# Crystals of space group P4/mmm, with calculated maximum atomic spin moment and degree of spin polarisation near the Fermi level

The following values of maximum atomic spin moment and degree of spin polarisation near the Fermi level were obtained by calculation for 15 crystals of space group P4/mmm. All calculations used r2SCAN as implemented in VASP. The crystal structures had been relaxed beforehand with a different method, PBEsol.

```
crystal     max. spin moment of an atom (μB)  degree of spin polarisation (%)
La2TiFeO6                                3.7                             55.0
CdFeO2                                   3.4                             63.7
MnFePb2O6                                3.4                             77.4
Mn6PtRuC2                                3.3                             47.0
FeNi5Pt2                                 3.2                             67.7
FeNi6Sb                                  3.2                             54.3
CoPd3                                    2.3                             61.6
CoCu6Pt                                  1.8                             25.3
Y2CoAg                                   1.4                             20.8
CoPtW6                                   1.3                             16.3
VPb2BiO6                                 1.0                             43.2
Co2PtSi3                                 0.8                             31.9
NiCu                                     0.8                             55.3
Al4Co2NiIr                               0.7                             37.8
Co6WMo                                   0.5                             14.0
```

Among these crystals the degree of spin polarisation near the Fermi level is highest for MnFePb2O6 (77.4 %) and lowest for Co6WMo (14.0 %). A higher degree of spin polarisation near the Fermi level mostly goes together with a larger maximum atomic spin moment in this table.

Against the tendency, NiCu shows a higher degree of spin polarisation near the Fermi level than CoCu6Pt (55.3 % against 25.3 %) together with a smaller maximum atomic spin moment (0.8 μB against 1.8 μB). A further exception concerns FeNi5Pt2 and La2TiFeO6. FeNi5Pt2 has the higher degree of spin polarisation near the Fermi level of the two (67.7 % against 55.0 %), yet its maximum atomic spin moment is smaller than that of La2TiFeO6 (3.2 μB against 3.7 μB). The degree of spin polarisation near the Fermi level of La2TiFeO6 is 55.0 % and that of NiCu is 55.3 %, almost equal. Their maximum atomic spin moment, however, differs clearly: 3.7 μB against 0.8 μB. Of the crystals listed, 5 contain iron. Their mean degree of spin polarisation near the Fermi level is 63.6 %, while that of the others is 35.3 %.